# Table of ionisation energy, mean nearest-neighbour distance and electron affinity for sheets that contain molybdenum

This data set lists the ionisation energy, mean nearest-neighbour distance and electron affinity of 6 sheets that contain molybdenum, all calculated with PBE+D3(BJ) in VASP.

<table>
<tr><th>crystal</th><th>form</th><th>ionisation energy (eV)</th><th>mean nearest-neighbour distance (Å)</th><th>electron affinity (eV)</th></tr>
<tr><td>MoTe2</td><td>turned 180°, Te over a hollow</td><td>4.8</td><td>2.72</td><td>3.78</td></tr>
<tr><td>WMoSe2S2</td><td>2 layers</td><td>5.1</td><td>2.45</td><td>3.99</td></tr>
<tr><td>MoSe2</td><td>4 layers</td><td>4.9</td><td>2.53</td><td>4.08</td></tr>
<tr><td>MoS2</td><td>turned 180°, S over S</td><td>5.7</td><td>2.40</td><td>4.11</td></tr>
<tr><td>WMoS4</td><td>3 layers</td><td>5.2</td><td>2.40</td><td>4.22</td></tr>
<tr><td>MoTeS</td><td>4 layers</td><td>5.1</td><td>2.52</td><td>5.01</td></tr>
</table>

In general, the ionisation energy runs against the mean nearest-neighbour distance: where the mean nearest-neighbour distance is larger, the ionisation energy is usually lower.